The table below lists 7 point defects in crystals that contain nitrogen together with their distance to the site's neighbours and change in volume per atom, all of which were calculated with PET-MAD-S 1.6 in UPET 0.3.1.

| crystal | crystal structure | defect | mean distance to neighbours (Å) | change in volume (%) |
|---|---|---|---|---|
| Zr2HfTiN4 | Pmm2 | 25% Bi | 2.3943 | 4.68 |
| Ga4PN3 | P-43m | Se-doped, cell of 32 atoms | 2.3344 | 0.84 |
| VN | WC type | 12.5% C | 2.0661 | 0.81 |
| TiMo7N8 | P3m1 | C-doped, cell of 32 atoms | 2.1516 | 0.59 |
| Al3InAsN3 | P3m1 | Sn-doped, +3% biaxial strain in the (0001) plane, cell of 32 atoms | 2.0923 | −0.18 |
| NbMoCN | P3m1 | O-doped, cell of 36 atoms | 2.2892 | −0.19 |
| Ga2PN | P3m1 | 25% Si | 1.7492 | −2.11 |

The two ends of the table in change in volume per atom are Zr2HfTiN4 with 25% Bi, with 4.68 %, and Ga2PN with 25% Si, with −2.11 %, the former having the largest change in volume per atom and the latter the smallest change in volume per atom. The table suggests that the distance to the site's neighbours follows the change in volume per atom in the same direction, so that a larger change in volume per atom generally goes along with a larger distance to the site's neighbours. VN with 12.5% C and O-doped NbMoCN run against this tendency. VN with 12.5% C has the larger change in volume per atom (0.81 % against −0.19 %), while its distance to the site's neighbours of 2.0661 Å is smaller than the 2.2892 Å of O-doped NbMoCN.